## Formation energy, density and mean nearest-neighbour distance for a set of crystals of space group Cm

Below are formation energy, density and mean nearest-neighbour distance of 12 crystals of space group Cm, calculated with PBEsol using SIESTA. Only the mean atomic mass is not calculated. It is fixed by the formula.

```
crystal      mean atomic mass (u)  formation energy (eV/atom)  density (g/cm³)  mean nearest-neighbour distance (Å)
AlGa3Te2S4                  61.96                       -0.68            4.067                                2.361
Si2Ge3Sn5                   86.76                        0.08            5.093                                2.555
GeC                         42.32                        0.79            5.618                                1.860
Cd8Te3Se5                  104.81                       -0.47            5.633                                2.686
Cd2CuGeO4                   53.12                       -0.90            6.337                                1.988
SiGe3Sn2N8                  42.53                       -0.26            6.400                                1.962
Ge2Bi2Se5                  106.45                       -0.29            6.545                                2.719
La4B2N2O3                   59.39                       -2.22            6.893                                1.942
Ge7Pb3C2                    96.17                        0.59            6.993                                2.315
NbMoAs4                     81.42                       -0.40            7.734                                2.592
Cu5AuSn4Bi2                117.29                        0.05            9.641                                2.637
HgSnPb2                    183.42                       -0.03           11.174                                3.156
```

At the top of the range in mean nearest-neighbour distance stands HgSnPb2 with 3.156 Å. At the bottom stands GeC with 1.860 Å. As a rule, the entries with a higher mean atomic mass are also those with a larger mean nearest-neighbour distance. Compare Ge7Pb3C2 with NbMoAs4. Ge7Pb3C2 has the higher mean atomic mass, 96.17 u against 81.42 u, and still its mean nearest-neighbour distance of 2.315 Å is smaller than the 2.592 Å of NbMoAs4. Calculations of this kind do not show whether all of these crystals can be made, and some exist only on paper.